## Computed formation energy and mean nearest-neighbour distance for a set of crystals that contain nitrogen

The table lists the formation energy and mean nearest-neighbour distance of 7 crystals that contain nitrogen, calculated with PBE in VASP 6.6.1.

| crystal | structure | formation energy (eV/atom) | mean nearest-neighbour distance (Å) |
|---|---|---|---|
| TiInCN | R3m | −0.06 | 2.221 |
| Ga2InN3 | I4/mmm | 0.18 | 2.103 |
| AlIn3N4 | Pmmm | 0.06 | 2.223 |
| HfSiGe3SnN8 | Pm | −0.30 | 1.862 |
| Al3InAs2N2 | P3m1 | −0.35 | 2.092 |
| TiTa2N3 | P-6 | −1.29 | 2.075 |
| CrMoN2 | P3m1 | −0.44 | 2.078 |

The mean nearest-neighbour distance tended to be larger where the formation energy was higher, with some exceptions. An exception was HfSiGe3SnN8, whose formation energy of −0.30 eV/atom exceeded the −0.44 eV/atom of CrMoN2, while its mean nearest-neighbour distance of 1.862 Å was smaller than the 2.078 Å of CrMoN2. With 2.223 Å, AlIn3N4 showed the largest mean nearest-neighbour distance of all entries. At the other end, the mean nearest-neighbour distance of HfSiGe3SnN8 was 1.862 Å.

These calculations did not establish whether every crystal listed can be synthesised. Some are known only as hypothetical structures.